Calculations with PBE+D3 in CP2K 2026.2 gave the minimum direct gap, electron affinity and ionisation energy shown here for 7 films that contain gallium. The crystal structures were relaxed beforehand with PBE.

| crystal | crystal structure | film | minimum direct gap (eV) | electron affinity (eV) | ionisation energy (eV) |
|---|---|---|---|---|---|
| Ga2O3(0001) | R-3c | 4.5 Å | 2.261 | 3.94 | 6.2 |
| GaAl3N4(11-20) | P3m1 | 7.9 Å | 2.385 | 3.32 | 5.7 |
| Al2GaSb3(11-20) | P3m1 | 8.8 Å | 1.165 | 3.99 | 4.7 |
| GaIn4As3P2(100) | Imm2 | 8.5 Å | 0.899 | 4.11 | 5.0 |
| GaInSb2(11-20) | P3m1 | 6.8 Å | 0.971 | 4.31 | 4.9 |
| Al3Ga3Sb3As2P(10-10) | P31m | 6.3 Å | 0.822 | 4.55 | 4.9 |
| Al2Ga3As3P2(11-20) | R3m | 8.0 Å | 1.549 | 4.14 | 5.3 |

The table shows a tendency for the electron affinity to be smaller in crystals whose minimum direct gap is larger. The tendency does not hold in every case. Compare GaInSb2(11-20) and GaIn4As3P2(100): the former has the larger minimum direct gap (0.971 eV against 0.899 eV), but its electron affinity is larger (4.31 eV against 4.11 eV).